Results for crystals of space group P4/mmm: density, formation energy and mean nearest-neighbour distance

For 11 crystals of space group P4/mmm, the density, formation energy and mean nearest-neighbour distance were calculated with LDA, using GPAW, and the results are collected in the table. Unlike the other columns, the mean atomic mass needs no calculation. It is fixed by the chemical formula.

```
crystal       density (g/cm³)  formation energy (eV/atom)  mean nearest-neighbour distance (Å)  mean atomic mass (u)
La2ScTiO6                6.37                     -3.6356                               2.1137                 46.66
BaCaTi2O6                5.25                     -3.4661                               2.0800                 36.91
ZrHfC2                   9.99                     -0.9862                               2.3020                 73.43
Al2CoIr                 10.48                     -0.7963                               2.4786                 76.28
Al2CuIr                  9.96                     -0.5609                               2.5601                 77.43
FeRuSi4                  5.71                     -0.4545                               2.3410                 44.88
Al3Cu2Ru                 6.74                     -0.4225                               2.5326                 51.52
Sn2Pb2TeSe2S             7.43                     -0.4207                               2.9272                121.18
SnPbTeSe                 7.61                     -0.3482                               3.0640                133.12
TiTaCo6                 11.01                     -0.3465                               2.4785                 72.80
GeSnTe2                  6.71                     -0.1504                               3.0221                111.63
```

The formation energy spans from -3.6356 eV/atom for La2ScTiO6 to -0.1504 eV/atom for GeSnTe2. The mean nearest-neighbour distance and the formation energy move mostly in the same direction: a larger mean nearest-neighbour distance usually goes with a higher formation energy. The mean nearest-neighbour distance of Al2CuIr is larger than that of TiTaCo6, 2.5601 Å compared with 2.4785 Å, and still its formation energy is lower: -0.5609 eV/atom for Al2CuIr, -0.3465 eV/atom for TiTaCo6. The comparison of Al2CoIr with FeRuSi4 shows yet another exception of the same kind. With 2.4786 Å, Al2CoIr has the larger mean nearest-neighbour distance (against 2.3410 Å for FeRuSi4), and still its formation energy, -0.7963 eV/atom, is lower than the -0.4545 eV/atom obtained for FeRuSi4. For the 3 crystals that contain titanium, the formation energy averages -2.4827 eV/atom. The others average -0.5175 eV/atom. The densities here are likely to be slightly too high, since LDA usually gives volumes slightly smaller than measured.